Mean nearest-neighbour distance, Fermi velocity and density across crystals that contain molybdenum

This table covers 9 crystals that contain molybdenum. Their mean nearest-neighbour distance, Fermi velocity and density were calculated in VASP at the PBEsol level.

| crystal | mean nearest-neighbour distance (Å) | mean Fermi velocity (×10⁵ m/s) | density (g/cm³) |
|---|---|---|---|
| HfMoCN (P4/mmm) | 2.1761 | 5.4 | 11.4 |
| CoNi2Mo (F-43m) | 2.4609 | 1.9 | 9.9 |
| CoCu2Mo (P4mm) | 2.4856 | 3.2 | 9.7 |
| TiCuMo (half-Heusler) | 2.5614 | 1.9 | 6.7 |
| AlOs2Mo (Heusler) | 2.6408 | 3.6 | 14.7 |
| WMoSi (R3m) | 2.6583 | 3.9 | 11.5 |
| TiRe2Mo (Heusler) | 2.6795 | 4.2 | 14.5 |
| Pt3Mo (I4/mmm) | 2.7325 | 4.3 | 19.0 |
| LiTa2Mo (Heusler) | 2.7441 | 4.1 | 12.1 |

In this set, the mean nearest-neighbour distance is largest for LiTa2Mo (2.7441 Å) and smallest for HfMoCN (2.1761 Å). Broadly, a larger mean nearest-neighbour distance goes with a higher density in this set. Compare TiCuMo and HfMoCN: TiCuMo has the larger mean nearest-neighbour distance, 2.5614 Å against 2.1761 Å, yet its density of 6.7 g/cm³ is lower than the 11.4 g/cm³ found for HfMoCN. LiTa2Mo is another exception: its mean nearest-neighbour distance of 2.7441 Å is larger than the 2.6408 Å of AlOs2Mo, yet its density of 12.1 g/cm³ is lower than the 14.7 g/cm³ of AlOs2Mo. For Pt3Mo and LiTa2Mo, the mean nearest-neighbour distance barely differs (2.7325 Å, 2.7441 Å), while the density does (19.0 g/cm³, 12.1 g/cm³).